**Films with (010) faces, calculated mean nearest-neighbour distance, work function, density of states near the Fermi level and surface energy**

All values in this table were calculated with r2SCAN, using VASP. It covers the mean nearest-neighbour distance, work function, density of states near the Fermi level and surface energy of 9 films with (010) faces.

```
crystal        crystal structure    film  mean nearest-neighbour distance (Å)  work function (eV)  DOS within 0.2 eV of the Fermi level (states/eV per atom)  surface energy (J/m²)
RuWO4(010)                  Cmmm  10.3 Å                               1.9435                5.09                                                       0.40                   1.13
AlCuAg2(010)                  Cm   4.4 Å                               2.6125                4.31                                                       0.52                   1.35
Ti2CN(010)                  Cmmm  17.0 Å                               2.0964                3.45                                                       0.28                   1.57
YAl3Ni(010)                 Pnma   6.0 Å                               2.5054                4.02                                                       0.61                   1.60
TiAl2(010)                  Pmmn   7.5 Å                               2.7556                4.02                                                       0.70                   1.63
HfTiC(010)                  Cmmm  11.5 Å                               2.1685                3.55                                                       0.62                   2.69
WMo2(010)                   Fmmm  11.1 Å                               2.6729                4.58                                                       0.69                   3.14
Ti2WMoC4(010)               C2/m   7.6 Å                               2.0838                4.02                                                       0.48                   3.22
WMo2C3(010)                   Cm   4.3 Å                               2.0731                4.37                                                       0.63                   3.72
```

RuWO4(010) came out with the largest work function, 5.09 eV. At the other end, Ti2CN(010) gave 3.45 eV. The work function and the density of states near the Fermi level appeared unrelated for this set.